**Crystals that contain zirconium and their band gaps**

This table covers band gaps for 6 crystals that contain zirconium. The numbers come from calculations. They were run in SIESTA 5.4.2 with vdW-DF-cx. Before these calculations, the structures were relaxed. The method for that step was r2SCAN+D3(BJ). One column is not computed: the mean atomic mass. It is taken from the formula.

```json
[
  {"crystal": "ZrTe5", "structure": "Cmcm", "mean atomic mass (u)": 122, "band gap (eV)": 0.000},
  {"crystal": "ZrSnTe4", "structure": "P-3m1", "mean atomic mass (u)": 120, "band gap (eV)": 0.000},
  {"crystal": "ZrSnSe4", "structure": "P2/m", "mean atomic mass (u)": 88, "band gap (eV)": 0.000},
  {"crystal": "ZrHf2Se2S4", "structure": "C2/m", "mean atomic mass (u)": 82, "band gap (eV)": 0.735},
  {"crystal": "Zr3Hf2S10", "structure": "C2/m", "mean atomic mass (u)": 63, "band gap (eV)": 0.841},
  {"crystal": "ZrMo2O8", "structure": "C2/m", "mean atomic mass (u)": 37, "band gap (eV)": 2.834}
]
```

Compare the mean atomic mass with the band gap. Crystals with a higher mean atomic mass mostly have a smaller band gap. This is a tendency, not a rule.